### Crystals of space group I4/mmm compared by net spin moment per atom and band gap

I run HISS calculations in the unnamed code for 6 crystals of space group I4/mmm, and the table shows the resulting net spin moment per atom and band gap. I include the mean atomic mass for comparison, but it comes straight from the formula, not from the calculations.

| crystal | mean atomic mass (u) | net moment per atom (μB) | band gap (eV) |
|---|---|---|---|
| Lu2NiO4 | 67.5 | 0.0 | 3.73 |
| Y2NiO4 | 42.9 | 0.0 | 3.43 |
| La2NiO4 | 57.2 | 0.0 | 3.25 |
| LiNi8 | 52.9 | 0.8 | 0.00 |
| Sc2Zn4FeGe2 | 61.4 | 0.3 | 0.00 |
| Fe2NiPt5 | 143.2 | 1.3 | 0.00 |

Averaged over the crystals that contain oxygen, 3 in all, the net spin moment per atom is 0.0 μB. For the rest it is 0.8 μB. I see a tendency for the net spin moment per atom to be smaller in crystals whose band gap is larger.